## Crystals that contain molybdenum compared by Fermi velocity and density of states near the Fermi level

We ran r2SCAN calculations in VASP for 7 crystals that contain molybdenum, and the table gives their Fermi velocity and density of states near the Fermi level. The geometries were taken from an earlier relaxation with PBE. The mean atomic mass is not a result of the calculations. It follows directly from the formula.

| crystal | structure | mean Fermi velocity (×10⁵ m/s) | DOS within 0.2 eV of the Fermi level (states/eV per atom) | mean atomic mass (u) |
|---|---|---|---|---|
| WMoSb2 | P-6m2 | 5.8 | 0.4 | 131 |
| HgMoSbN | P3m1 | 4.8 | 0.5 | 108 |
| CoNiMo2 | Pmmm | 3.6 | 0.8 | 77 |
| ZrMoPBr | Pmm2 | 4.5 | 0.3 | 75 |
| Zn2CoMo | P4/mmm | 5.2 | 0.4 | 71 |
| NbMoCN | P3m1 | 3.5 | 0.3 | 54 |
| TiMoC | P3m1 | 2.0 | 0.5 | 52 |

The mean atomic mass and the Fermi velocity tend to rise together: a higher mean atomic mass usually comes with a higher Fermi velocity. Compare CoNiMo2 with Zn2CoMo. With 77 u, CoNiMo2 has a higher mean atomic mass than Zn2CoMo (71 u), and still its Fermi velocity of 3.6 ×10⁵ m/s is lower than that of Zn2CoMo, which is 5.2 ×10⁵ m/s. For the Fermi velocity, the two ends of the table are TiMoC at 2.0 ×10⁵ m/s and WMoSb2 at 5.8 ×10⁵ m/s.